# Table of calculated maximum atomic spin moment and band gap on the k-point mesh for crystals that contain oxygen

We calculated the maximum atomic spin moment and band gap on the k-point mesh of 13 crystals that contain oxygen using r2SCAN as implemented in VASP, and the results are collected in the following table. Prior to these calculations, all structures were relaxed with PBE+U. Zero stands for any gap under 0.1 eV. The mean atomic mass given in the table follows from the composition alone and does not depend on the calculations.

```
crystal              max. spin moment of an atom (μB)  mean atomic mass (u)  gap on the k-point mesh (eV)
Mn2Cr3FeO8 (R-3m)                                 4.4                    32                           1.0
Cs3FeO3 (P2_1/c)                                  3.9                    72                           2.1
Fe2PbO3 (P2_1/m)                                  3.6                    61                           1.4
Mn4ZnNi3O12 (R-3)                                 2.9                    33                           0.2
LiCo2C2O7 (Cc)                                    2.9                    22                           0.7
SrCr3O6 (C2/m)                                    2.8                    34                           0.0
CoRu2P2O10 (P2_1/c)                               2.7                    32                           0.0
CrTl2I6O18 (R-3)                                  2.1                    56                           0.4
Rb2V4CrO13 (C2)                                   1.9                    32                           0.5
La2NiRuO6 (P2_1/c)                                1.6                    53                           0.3
SrNbNi4O8 (P4/m)                                  1.2                    39                           0.0
Sr3VRuO7 (I4mm)                                   0.8                    44                           0.0
NaV4O10 (C2/m)                                    0.4                    26                           0.0
```

Of all entries, Mn2Cr3FeO8 shows the largest maximum atomic spin moment, 4.4 μB, and NaV4O10 the smallest, 0.4 μB. In general, a larger band gap on the k-point mesh goes along with a larger maximum atomic spin moment in this set. For La2NiRuO6 and SrCr3O6 the tendency does not hold. With 0.3 eV, the band gap on the k-point mesh of La2NiRuO6 is larger than the 0.0 eV of SrCr3O6, yet its maximum atomic spin moment, 1.6 μB, is smaller than 2.8 μB. A mean maximum atomic spin moment of 4.0 μB is found for the 3 crystals that contain iron, against 1.9 μB for the remaining crystals.